Table: distance to the site's neighbours and substitution energy for point defects in crystals that contain tungsten

For 13 point defects in crystals that contain tungsten, the distance to the site's neighbours and substitution energy were computed with rev-vdW-DF2 in VASP 6.6.1. The table shows them.

| crystal | crystal structure | defect | mean distance to neighbours (Å) | substitution energy (eV) |
|---|---|---|---|---|
| WMoO4 | P-6m2 | Ta-doped, +2% biaxial strain in the (0001) plane, cell of 24 atoms | 2.0792 | -1.57 |
| TiWTe2Se2 | P-6m2 | S-doped, cell of 24 atoms | 2.4158 | -1.22 |
| WMoTe2Se2 | P3m1 | Ta-doped, cell of 24 atoms | 2.6723 | -0.73 |
| WTe2 | P6_3/mmc | Br-doped, cell of 24 atoms | 2.6374 | 0.13 |
| W3MoSe8 | P-6m2 | Te-doped, cell of 36 atoms | 2.7205 | 0.85 |
| WMo3Te4S4 | P3m1 | Sb-doped, cell of 36 atoms | 2.7780 | 0.93 |
| NbWTe4 | P-6m2 | Bi-doped, cell of 24 atoms | 3.0080 | 1.16 |
| WMoTe3S | P3m1 | Cl-doped, cell of 24 atoms | 2.5687 | 1.21 |
| ZrWSeS3 | P3m1 | Re-doped, cell of 24 atoms | 2.4453 | 1.33 |
| W2SeS3 | P3m1 | As-doped, cell of 24 atoms | 2.5335 | 1.57 |
| WMoSe2S2 | P-6m2 | As-doped, cell of 24 atoms | 2.5671 | 1.58 |
| Nb2WMoS8 | Pmm2 | In-doped, cell of 24 atoms | 2.5840 | 4.42 |
| WMoSe4 | P-6m2 | Bi-doped, +2.4% biaxial strain in the (0001) plane, cell of 24 atoms | 2.7670 | 4.75 |

Sorting by substitution energy does not sort the distance to the site's neighbours in any recognizable way. Bi-doped WMoSe4 has the highest substitution energy in the table (4.75 eV). The lowest substitution energy belongs to Ta-doped WMoO4 (-1.57 eV).

Defect energies are for neutral defects, with atoms exchanged with the pure elements.